## Log entry: mean nearest-neighbour distance and elastic constant C44 of crystals of four elements

The table below lists mean nearest-neighbour distance and elastic constant C44 for 8 crystals of four elements, all calculated with SevenNet-0 in SevenNet 0.13.0.

\begin{tabular}{lrr}
\hline
crystal & mean nearest-neighbour distance (Å) & C44 (GPa) \\
\hline
Tl2AgAuO4 (P-6m2) & 2.139 & 6.3 \\
La2VCuS6 (Fm-3m) & 2.490 & 18.0 \\
K2NiAgF6 (Fm-3m) & 2.212 & 14.6 \\
ZnInNiSn (P3m1) & 2.587 & 22.6 \\
CoNiSiGe (P4mm) & 2.360 & 51.9 \\
Ca2ZrTiO6 (P4/mmm) & 2.146 & 72.1 \\
Ca3Ag3As2P (P-62m) & 2.820 & 22.1 \\
BaHfO2F2 (R3m) & 2.211 & 60.8 \\
\hline
\end{tabular}

The mean nearest-neighbour distance runs from 2.139 Å for Tl2AgAuO4 up to 2.820 Å for Ca3Ag3As2P. Elastic constant C44 and mean nearest-neighbour distance look unrelated in this set, at least as far as we can tell from the table.